Calculated density of states near the Fermi level, formation energy and net spin moment per atom of crystals of space group P4/nmm

The table below gives the density of states near the Fermi level, formation energy and net spin moment per atom of 6 crystals of space group P4/nmm, as calculated with r2SCAN in the unnamed code.

```
crystal  DOS within 0.2 eV of the Fermi level (states/eV per atom)  formation energy (eV/atom)  net moment per atom (μB)
CrWSbO                                                        0.37                      −0.682                     0.000
ZrRuN                                                         0.62                      −0.022                     0.198
VAu                                                           0.61                      −0.057                     0.447
NiRuGe                                                        0.52                      −0.133                     0.554
CaMnPF                                                        0.44                      −2.100                     0.872
SrMnPF                                                        0.41                      −2.128                     0.978
```

In general, a higher density of states near the Fermi level is accompanied by a higher formation energy, though the relation is not strict. Compare CaMnPF and CrWSbO: the density of states near the Fermi level is higher for CaMnPF (0.44 states/eV per atom against 0.37 states/eV per atom), whereas the formation energy of CaMnPF is lower (−2.100 eV/atom against −0.682 eV/atom). This does not follow the tendency. Of the crystals in the table, ZrRuN has the highest formation energy, at −0.022 eV/atom, and SrMnPF the lowest, at −2.128 eV/atom.